**Table of density of states near the Fermi level, surface energy and mean nearest-neighbour distance for films that contain silicon**

The following table contains calculated density of states near the Fermi level, surface energy and mean nearest-neighbour distance for 12 films that contain silicon. The calculations were done with r2SCAN in the unnamed plane-wave code.

```
crystal,crystal structure,film,DOS within 0.2 eV of the Fermi level (states/eV per atom),surface energy (J/m²),mean nearest-neighbour distance (Å)
Si3C(11-20),R3m,6.6 Å,0.201,1.086,1.975
Y2Sc2Si3(11-20),P-6m2,7.1 Å,0.744,1.131,2.662
NiRuSi4(101),P4/mmm,9.5 Å,0.481,1.302,2.327
TaSi2SnC2(11-20),P3m1,9.3 Å,0.244,1.567,2.027
Pd5PtSi3(010),Amm2,5.6 Å,0.275,1.594,2.377
PtSi(100),Pnma,5.6 Å,0.525,1.598,2.365
ThPd2Si2(100),I4/mmm,8.4 Å,0.652,1.753,2.547
YNi2Si2(100),I4/mmm,7.9 Å,0.623,1.927,2.371
NiSi(001),Pmmn,18.7 Å,0.322,1.990,2.328
TiSi2(001),Fddd,12.8 Å,0.552,2.025,2.503
CoNiSi2(100),P2_1,8.8 Å,0.528,2.088,2.248
TiTaSi4(110),F222,8.3 Å,0.498,2.567,2.509
```

Of the crystals in the table, Y2Sc2Si3(11-20) has the highest density of states near the Fermi level (0.744 states/eV per atom) and Si3C(11-20) the lowest (0.201 states/eV per atom). The mean nearest-neighbour distance and the density of states near the Fermi level mostly rise together in this table: a larger mean nearest-neighbour distance usually goes with a higher density of states near the Fermi level. The tendency does not hold for Pd5PtSi3(010) and CoNiSi2(100). The mean nearest-neighbour distance of Pd5PtSi3(010) is larger (2.377 Å, against 2.248 Å for CoNiSi2(100)). Its density of states near the Fermi level is lower (0.275 states/eV per atom, against 0.528 states/eV per atom). A similar departure occurs for TiTaSi4(110) relative to YNi2Si2(100): the mean nearest-neighbour distance is larger for TiTaSi4(110) (2.509 Å versus 2.371 Å), but the density of states near the Fermi level is lower for TiTaSi4(110) (0.498 states/eV per atom versus 0.623 states/eV per atom). Although their mean nearest-neighbour distances are almost equal, at 2.377 Å for Pd5PtSi3(010) and 2.371 Å for YNi2Si2(100), the density of states near the Fermi level differs clearly: 0.275 states/eV per atom against 0.623 states/eV per atom.